The table below lists the mean nearest-neighbour distance, formation energy and density of 15 crystals that contain barium. All values were calculated with PET-OMAD-S in UPET 0.3.1.

| crystal | mean nearest-neighbour distance (Å) | formation energy (eV/atom) | density (g/cm³) |
|---|---|---|---|
| K2Ba3Sr3 (R3m) | 4.22 | 0.09 | 2.63 |
| BaSrAl8 (P4/mmm) | 2.81 | -0.21 | 3.28 |
| BaMgSi (P4/nmm) | 3.00 | -0.41 | 3.84 |
| BaS2 (C2/c) | 2.46 | -1.47 | 3.92 |
| BaTi2SnS6 (P4/mmm) | 2.54 | -1.22 | 4.29 |
| BaHCl (P4/nmm) | 2.81 | -1.64 | 4.30 |
| Ba2TiNbS6 (P-3m1) | 2.62 | -1.65 | 4.53 |
| BaSnS2 (P2_1/c) | 2.70 | -1.33 | 4.70 |
| Ba3LaAs2 (Immm) | 3.28 | -0.85 | 5.69 |
| BaGe3 (R-3m) | 2.86 | -0.34 | 6.09 |
| Ba2Hg (I4/mmm) | 3.51 | -0.38 | 6.19 |
| BaSr2Hg3 (P-3m1) | 3.39 | -0.56 | 8.03 |
| BaSrPt2As2 (P-6m2) | 2.76 | -0.96 | 8.71 |
| BaPb3 (R-3m) | 3.37 | -0.41 | 9.65 |
| BaSrAu10 (P6/mmm) | 2.87 | -0.42 | 14.46 |

In most pairs of crystals, the one with the higher formation energy also has the larger mean nearest-neighbour distance. The formation energy of BaSrAl8 is higher than that of BaSr2Hg3, -0.21 eV/atom compared with -0.56 eV/atom, and still its mean nearest-neighbour distance is smaller: 2.81 Å for BaSrAl8, 3.39 Å for BaSr2Hg3. A further exception is BaTi2SnS6: its formation energy of -1.22 eV/atom is higher than that of BaHCl (-1.64 eV/atom), yet its mean nearest-neighbour distance of 2.54 Å is smaller than that of BaHCl, which is 2.81 Å. If only the 4 crystals that contain sulfur are taken, the mean formation energy is -1.42 eV/atom. For the crystals that remain it is -0.55 eV/atom.